## Formation energy and mean nearest-neighbour distance of crystals that contain carbon

Here we give the formation energy and mean nearest-neighbour distance of 15 crystals that contain carbon. The values come from SevenNet-l3i5 calculations in SevenNet. The calculations do not give the mean atomic mass. We obtain it from the formula.

| crystal | structure | mean atomic mass (u) | formation energy (eV/atom) | mean nearest-neighbour distance (Å) |
|---|---|---|---|---|
| Si3C7 | R3m | 17 | 0.4512 | 1.6352 |
| Li2C3 | C2/m | 10 | 0.2085 | 1.6857 |
| TmNi2B2C | I4/mmm | 53 | −0.5554 | 1.8508 |
| NaLiC2 | Imm2 | 13 | 0.1116 | 1.8537 |
| NaLiB2C2 | P-6m2 | 13 | −0.2381 | 1.9055 |
| TaNb2Si9C12 | P31m | 32 | −0.1088 | 1.9254 |
| Al4C3 | R-3m | 21 | −0.1643 | 1.9745 |
| ZrAl4C4 | P-3m1 | 27 | −0.3194 | 2.0500 |
| MgNi3C | Pm-3m | 42 | −0.1935 | 2.0640 |
| TaCr2MoCN3 | P3m1 | 54 | −0.2745 | 2.1142 |
| HfNbCN | C2 | 74 | −1.1240 | 2.2245 |
| Ti3GeSnC3 | P4/mmm | 46 | 0.1116 | 2.2747 |
| Zr4CN | Cmmm | 65 | −0.9109 | 2.2767 |
| Y3CF5 | P-62m | 42 | −2.8864 | 2.2907 |
| Zr3C2N | I4/mmm | 52 | −1.1947 | 2.3368 |

Crystals with a larger mean nearest-neighbour distance mostly have a lower formation energy. There are exceptions. TmNi2B2C and Ti3GeSnC3 are a counterexample. With 2.2747 Å against 1.8508 Å, Ti3GeSnC3 has the larger mean nearest-neighbour distance. But its formation energy is higher: 0.1116 eV/atom, against −0.5554 eV/atom for TmNi2B2C.